This table covers 8 crystals that contain carbon. The columns give minimum optical phonon frequency and Poisson's ratio, calculated with PBE using the unnamed plane-wave code.

| crystal | structure | min. optical phonon at Γ (cm⁻¹) | Poisson's ratio |
|---|---|---|---|
| CO2 | P4_12_12 | 153 | 0.108 |
| HfNbC2 | P4/mmm | 186 | 0.200 |
| Hf3CN2 | I4/mmm | 125 | 0.212 |
| TaVC2 | P4/mmm | 197 | 0.217 |
| Nb2WCN2 | P3m1 | 149 | 0.226 |
| SnCO4 | P2_1 | 100 | 0.256 |
| Y2CN | R-3m | 139 | 0.275 |
| K4GeCS6 | P-62m | 32 | 0.329 |

The highest minimum optical phonon frequency belongs to TaVC2. The lowest belongs to K4GeCS6. As a tendency, a higher minimum optical phonon frequency goes with a lower Poisson's ratio. The tendency does not hold for TaVC2 and CO2. TaVC2 has a higher minimum optical phonon frequency (197 cm⁻¹ vs. 153 cm⁻¹). Its Poisson's ratio is nonetheless higher (0.217 vs. 0.108).